Results for crystals that contain phosphorus: net spin moment per atom and mean nearest-neighbour distance

This table holds calculated net spin moment per atom and mean nearest-neighbour distance for 10 crystals that contain phosphorus. The calculations used PBEsol and were run in VASP. I did not calculate the mean atomic mass. It comes directly from the chemical formula.

| crystal | mean atomic mass (u) | net moment per atom (μB) | mean nearest-neighbour distance (Å) |
|---|---|---|---|
| BaMnPF (P4/nmm) | 61 | 0.3 | 2.422 |
| Cr6As5P (R32) | 60 | 1.1 | 2.394 |
| BaMnAsP (I4/mmm) | 75 | 0.0 | 2.686 |
| LaEuP2O8 (I-4m2) | 40 | 0.5 | 1.695 |
| WMoP2O10 (P4mm) | 36 | 0.1 | 1.641 |
| VPO4 (Cmcm) | 24 | 0.3 | 1.607 |
| MgTiPBr (Pmm2) | 46 | 0.5 | 2.457 |
| Mn3Ru3AsP2 (P-6) | 67 | 1.3 | 2.415 |
| BaMoAsPO8 (Cm) | 39 | 0.2 | 1.745 |
| V3Al3P8 (R3) | 34 | 0.6 | 2.274 |

The mean atomic mass and the mean nearest-neighbour distance tend to move together in this set: crystals with a higher mean atomic mass usually have a larger mean nearest-neighbour distance. LaEuP2O8 does not follow this: its mean atomic mass is higher than that of V3Al3P8 (40 u against 34 u), yet its mean nearest-neighbour distance is smaller (1.695 Å against 2.274 Å). In this set, BaMnAsP has the largest mean nearest-neighbour distance and VPO4 the smallest mean nearest-neighbour distance, with values of 2.686 Å and 1.607 Å.